**Computed values for crystals of two elements: density and volume per atom**

Calculations with PBE in VASP give the density and volume per atom of the 9 crystals of two elements listed in the table below. The mean atomic mass needs no calculation of this kind, since the formula determines it.

| crystal | density (g/cm³) | mean atomic mass (u) | volume per atom (Å³) |
|---|---|---|---|
| BiTe (Pm) | 6.6 | 168.29 | 42.29 |
| KIr3 (Im-3m) | 13.1 | 153.94 | 19.51 |
| BiAs (Cmcm) | 8.3 | 141.95 | 28.28 |
| SnSe2 (P4_2/mnm) | 5.3 | 92.22 | 28.98 |
| YNb (zinc blende) | 4.7 | 90.91 | 31.93 |
| InP (P4mm) | 4.5 | 72.90 | 26.72 |
| Zn3F (Cu3Au type) | 5.8 | 53.78 | 15.43 |
| Na2Nb (cubic Laves) | 3.5 | 46.30 | 21.87 |
| NaBe4 (Pm-3m) | 1.6 | 11.81 | 12.54 |

- A larger volume per atom mostly goes together with a higher mean atomic mass in this table, although some crystals depart from this.
- YNb is an exception: its volume per atom is larger than that of KIr3 (31.93 Å³ against 19.51 Å³), yet its mean atomic mass is lower, 90.91 u against 153.94 u.
- Of all the crystals in the table, BiTe has the largest volume per atom, 42.29 Å³, and NaBe4 the smallest, 12.54 Å³.